The following table gives calculated values of the mean nearest-neighbour distance, work function and density of states near the Fermi level for 10 films that contain oxygen. All calculations were carried out with AM05 in SIESTA 5.4.2.

| crystal | crystal structure | film | mean nearest-neighbour distance (Å) | work function (eV) | DOS within 0.2 eV of the Fermi level (states/eV per atom) |
|---|---|---|---|---|---|
| Zn3SeO2(10-10) | – | 8 Å, Se at the surface | 2.03 | 4.073 | 0.14 |
| LiVO2(11-20) | R-3m | 4.1 Å | 1.92 | 2.834 | 0.23 |
| WO2(100) | rutile | 7.5 Å | 1.94 | 5.915 | 0.35 |
| TiNbO4(100) | – | 10 Å, O at the surface | 1.92 | 4.789 | 0.43 |
| Ag3NO3(010) | – | 9 Å, N at the surface | 2.02 | 5.402 | 0.46 |
| Ti3Nb3Se2O10(100) | – | 10 Å, Se at the surface | 2.03 | 5.149 | 0.52 |
| Ti3Nb3S2O10(100) | – | 10 Å, S at the surface | 2.01 | 5.227 | 0.52 |
| Ag3O4(010) | – | 9 Å, O at the surface | 2.03 | 6.029 | 0.58 |
| CuO(101) | – | 8 Å, O at the surface | 1.86 | 5.546 | 0.67 |
| Ti2O3(0001) | R-3c | 9.3 Å | 1.93 | 2.485 | 1.03 |

The highest density of states near the Fermi level in the table was that of Ti2O3(0001), 1.03 states/eV per atom, and the lowest was that of Zn3SeO2(10-10), 0.14 states/eV per atom. The values of the work function were scattered without a clear pattern when set against the density of states near the Fermi level. The 4 crystals that contain titanium had a mean density of states near the Fermi level of 0.62 states/eV per atom, the others one of 0.41 states/eV per atom.